### Crystals of space group I4/m: calculated elastic constant C12 and maximum zone-centre phonon frequency without LO shift

Here we gather the calculated elastic constant C12 and maximum zone-centre phonon frequency without LO shift of 14 crystals of space group I4/m. Every value was obtained with PET-OMAD-S using UPET.

\begin{tabular}{lrr}
\hline
crystal & C12 (GPa) & max. phonon at Γ, no LO shift (cm⁻¹) \\
\hline
Li4SnO4 & 46.4 & 619.0 \\
YAl4N5 & 145.6 & 746.7 \\
YIn4N5 & 103.8 & 527.8 \\
Sc4AlN5 & 113.6 & 602.9 \\
ScAu4 & 116.7 & 217.7 \\
Hf5CN4 & 145.0 & 629.7 \\
Li4WO4 & 152.9 & 824.0 \\
Sn4S5 & 27.6 & 212.4 \\
Sc4InN5 & 111.9 & 550.3 \\
CdPb4Te5 & 30.1 & 107.9 \\
Ta4WC5 & 204.3 & 665.6 \\
Ba2CaReS6 & 44.5 & 421.6 \\
Y4HfN5 & 106.3 & 517.5 \\
HfNb4N5 & 158.4 & 626.2 \\
\hline
\end{tabular}

A general trend links the two properties, in that a higher maximum zone-centre phonon frequency without LO shift usually comes with a higher elastic constant C12. A counterexample is provided by Li4SnO4, whose maximum zone-centre phonon frequency without LO shift of 619.0 cm⁻¹ is higher than the 217.7 cm⁻¹ of ScAu4, while its elastic constant C12 (46.4 GPa) is nevertheless lower than the 116.7 GPa of ScAu4. A close similarity in maximum zone-centre phonon frequency without LO shift does not guarantee one in elastic constant C12. Li4SnO4 (619.0 cm⁻¹) and HfNb4N5 (626.2 cm⁻¹) are a case in point, with an elastic constant C12 of 46.4 GPa and 158.4 GPa. The two ends of the table in maximum zone-centre phonon frequency without LO shift are Li4WO4, with 824.0 cm⁻¹, and CdPb4Te5, with 107.9 cm⁻¹, the former having the highest maximum zone-centre phonon frequency without LO shift and the latter the lowest maximum zone-centre phonon frequency without LO shift.